Values of minimum direct gap, surface energy and electron affinity for 8 films with (100) faces. They were calculated in Quantum ESPRESSO with PBEsol.

| crystal | crystal structure | film | minimum direct gap (eV) | surface energy (J/m²) | electron affinity (eV) |
|---|---|---|---|---|---|
| Zn5Se4S(100) | I-4m2 | 5.9 Å | 2.0 | 0.5 | 3.7 |
| Mg2HgTe2Se(100) | Imm2 | 6.7 Å | 1.6 | 0.3 | 3.8 |
| NaLaCd4P4(100) | P2/m | 7.0 Å | 1.0 | 0.5 | 3.4 |
| MgCd4Se5(100) | I-4m2 | 8.6 Å | 1.5 | 0.4 | 4.3 |
| GaInP2(100) | Pmn2_1 | 10.0 Å | 1.0 | 0.7 | 4.2 |
| LaCuSeO(100) | P4/nmm | 6.0 Å | 1.0 | 0.9 | 2.4 |
| PbBrF(100) | P4/nmm | 8.3 Å | 3.3 | 0.3 | 3.2 |
| Cs2SnBrCl5(100) | I4mm | 3.7 Å | 2.8 | 0.1 | 4.0 |

A larger minimum direct gap mostly goes with a lower surface energy in this table. Compare Zn5Se4S(100) with MgCd4Se5(100). Zn5Se4S(100) has the larger minimum direct gap (2.0 eV against 1.5 eV), but its surface energy is higher (0.5 J/m² against 0.4 J/m²). LaCuSeO(100) has the highest surface energy in the table, 0.9 J/m². Cs2SnBrCl5(100) has the lowest surface energy, 0.1 J/m².